# Band gap and lattice parameter a for crystals of space group I4mm that contain oxygen

The data set covers 12 crystals of space group I4mm that contain oxygen. Their band gap and lattice parameter a are computed values, from LDA calculations run in GPAW.

| crystal | band gap (eV) | a (Å) |
|---|---|---|
| LuMgScO4 | 2.7 | 3.68 |
| LuMgAlO4 | 1.7 | 3.69 |
| LuYMgO4 | 3.2 | 3.69 |
| ZnSnO2 | 1.3 | 3.73 |
| CuSnO2 | 0.0 | 3.76 |
| KNa2CuO2 | 1.7 | 4.27 |
| WSiO5 | 1.7 | 4.88 |
| VWO5 | 0.0 | 5.02 |
| TiWO5 | 0.6 | 5.08 |
| ZrWO5 | 1.3 | 5.23 |
| WSnO5 | 2.3 | 5.23 |
| ZrTiPb2O6 | 2.1 | 5.61 |

Of the crystals in the table, 3 contain lutetium. Their mean band gap is 2.5 eV, whereas the others average 1.2 eV. The band gap of a crystal here gives little indication of its lattice parameter a.